The table below lists the formation energy, volume per atom and density of 9 crystals of two elements, calculated with SevenNet-0 in SevenNet. The column for mean atomic mass follows from each formula and is not an output of the calculations.

```
crystal             mean atomic mass (u)  formation energy (eV/atom)  volume per atom (Å³)  density (g/cm³)
TaW7 (C2/m)                       183.48                      -0.125                 16.43           18.546
KPb2 (cubic Laves)                151.17                      -0.197                 37.01            6.782
RhRu (P2/m)                       101.99                       0.045                 14.13           11.986
IrS2 (rutile)                      85.45                      -0.318                 17.56            8.080
NiMo2 (fluorite)                   83.53                       0.535                 16.05            8.644
Mg3Sb2 (P-3m1)                     63.29                      -0.335                 26.68            3.939
SnS2 (I4/m)                        60.94                      -0.310                 28.22            3.586
VNi3 (I4/mmm)                      56.76                      -0.255                 11.16            8.442
TiO2 (C222_1)                      26.62                      -3.040                 24.74            1.787
```

Crystals with a higher density mostly have a smaller volume per atom, though not in every case. Against the tendency, TaW7 shows a higher density than VNi3 (18.546 g/cm³ vs. 8.442 g/cm³), while its volume per atom is larger (16.43 Å³ vs. 11.16 Å³).

TaW7 is denser than VNi3 even though it has the larger volume per atom. The reason is that its atoms are heavier on average: 183.48 u against 56.76 u. Of all entries, KPb2 has the largest volume per atom at 37.01 Å³, while VNi3 has the smallest at 11.16 Å³.